Calculations with PBEsol, carried out in VASP 6.6.1, provided the substitution energy and maximum gap near the Fermi level of the 9 selenium-doped crystals given in the table.

```
crystal        crystal structure                      defect  substitution energy (eV)  max. gap near the Fermi level (eV)
YGaO3                       Pnma  Se-doped, cell of 40 atoms                     5.853                                 2.9
NaAgCl2                   P4/mmm  Se-doped, cell of 32 atoms                     1.702                                 1.2
SiC                       P6_3mc  Se-doped, cell of 32 atoms                     5.954                                 0.8
GaP                  zinc blende  Se-doped, cell of 32 atoms                     0.846                                 1.3
Cs3Rb3IBr2Cl3               Cmm2  Se-doped, cell of 36 atoms                     2.933                                 3.1
Y2Si2O7                   P2_1/m  Se-doped, cell of 44 atoms                     4.836                                 4.3
MgV2O6                      C2/m  Se-doped, cell of 54 atoms                     3.992                                 1.5
Sr3Ti2O7                  I4/mmm  Se-doped, cell of 48 atoms                     5.357                                 1.3
C                        diamond  Se-doped, cell of 54 atoms                    13.770                                 3.2
```

The maximum gap near the Fermi level is largest for Se-doped Y2Si2O7 (4.3 eV) and smallest for Se-doped SiC (0.8 eV). For the crystals in the table, the maximum gap near the Fermi level gives no clear indication of the substitution energy. Only neutral defects were considered, with energies referenced to the pure elements as the source and sink of atoms.